Calculated Debye temperature and c-axis lattice thermal conductivity at 300 K of crystals that contain zinc

Listed below are the calculated Debye temperature and c-axis lattice thermal conductivity at 300 K of 12 crystals that contain zinc. All values come from PET-OMat-S calculations carried out in UPET.

| crystal | structure | elastic Debye temperature (K) | c-axis lattice thermal conductivity at 300 K (W/(m K)) |
|---|---|---|---|
| ZnS | wurtzite | 360 | 33 |
| ZnS | P6_3mc | 358 | 25 |
| ZnBeS2 | P6_3mc | 469 | 18 |
| ZnBeS2 | P-4m2 | 473 | 18 |
| ZnSe | wurtzite | 266 | 14 |
| ZnTe | wurtzite | 211 | 13 |
| Zn2GeSnAs4 | I-4 | 284 | 11 |
| MgZnSe2 | P3m1 | 249 | 10 |
| MgZn2SeS2 | I-4m2 | 314 | 9 |
| ZnCd3Te4 | P3m1 | 166 | 3 |
| ZnCd5Te4Se2 | P3m1 | 172 | 3 |
| ZnHgS2 | P6_3mc | 230 | 2 |

The c-axis lattice thermal conductivity at 300 K is highest for ZnS (wurtzite), at 33 W/(m K), and lowest for ZnHgS2, at 2 W/(m K). Crystals with a higher c-axis lattice thermal conductivity at 300 K tend to have a higher Debye temperature as well. The tendency does not hold for every pair. For ZnTe, the c-axis lattice thermal conductivity at 300 K is higher than for MgZn2SeS2 (13 W/(m K) and 9 W/(m K)), but the Debye temperature is lower (211 K and 314 K). Averaged over the 3 crystals that contain tellurium, the c-axis lattice thermal conductivity at 300 K is 6 W/(m K). For the remaining crystals the mean is 16 W/(m K).